The table below lists the density and formation energy of 12 crystals of space group Pm, calculated with PBE in VASP. Because PBE usually overestimates volumes slightly, the densities it gives are slightly too low.

```
crystal        density (g/cm³)  formation energy (eV/atom)
Al5GaSb4As2               4.18                       -0.25
Mg2Al2GaInO8              4.49                       -2.44
In8As3P5                  4.89                       -0.22
Ga4As2PN                  4.97                       -0.18
Mn2ZnCdTe4                5.11                       -0.27
In3BAs4                   5.41                        0.02
Hf2SiGe3N8                6.16                       -0.61
Zn2Pb2Se3S                6.62                       -0.47
GaAuAsP                   6.87                       -0.06
Ni2Ru2Si2GeSn             7.99                       -0.34
NiPd5SiGe2                9.53                       -0.50
NiPdIr2Si4                9.72                       -0.61
```

Whatever the formation energy, the density varies without any evident dependence on it in this set. The density ranges from 4.18 g/cm³ for Al5GaSb4As2 to 9.72 g/cm³ for NiPdIr2Si4. Separating out the 3 crystals that contain nickel gives a mean density of 9.08 g/cm³ for that group and 5.41 g/cm³ for the remainder.